Each of the 15 films that contain aluminium in the table was calculated with PBE in Quantum ESPRESSO 7.5, and the table gives the resulting band gap, surface energy and work function.

| crystal | crystal structure | film | band gap (eV) | surface energy (J/m²) | work function (eV) |
|---|---|---|---|---|---|
| TiAl4Mo(100) | P2/m | 6.1 Å | 0.00 | 1.655 | 4.178 |
| AlAg(11-20) | R-3m | 10.4 Å | 0.00 | 0.824 | 4.239 |
| SrZrAl2Ge2(010) | Imm2 | 4.2 Å | 0.00 | 0.802 | 3.442 |
| AlIn2SbP2(100) | I4mm | 3.7 Å | 0.00 | 0.277 | 3.673 |
| Al3Ag(100) | C2/m | 4.8 Å | 0.00 | 0.722 | 4.290 |
| HfAl3(100) | I4/mmm | 8.0 Å | 0.00 | 1.696 | 4.266 |
| TiAl4Cu(010) | Amm2 | 3.9 Å | 0.00 | 1.457 | 4.151 |
| AlRh(110) | CsCl type | 17.0 Å | 0.00 | 1.754 | 4.906 |
| Al3Cu2(10-11) | R-3m | 9.8 Å | 0.00 | 1.046 | 4.241 |
| Al2AgPd(110) | Heusler | 6.6 Å | 0.00 | 0.856 | 4.675 |
| LaAl3Au(100) | I4mm | 4.4 Å | 0.00 | 1.192 | 4.117 |
| ZnAl4Cu(100) | I422 | 12.4 Å | 0.00 | 0.989 | 4.323 |
| Al3Cu(111) | Cu3Au type | 11.4 Å | 0.00 | 0.779 | 3.979 |
| AlGa2As2N(100) | I-4m2 | 5.7 Å | 0.00 | 0.661 | 4.711 |
| Al3Ni(11-20) | R-3m | 5.7 Å | 0.00 | 1.240 | 4.285 |

In this table, surface energy and work function show no clear relation to each other.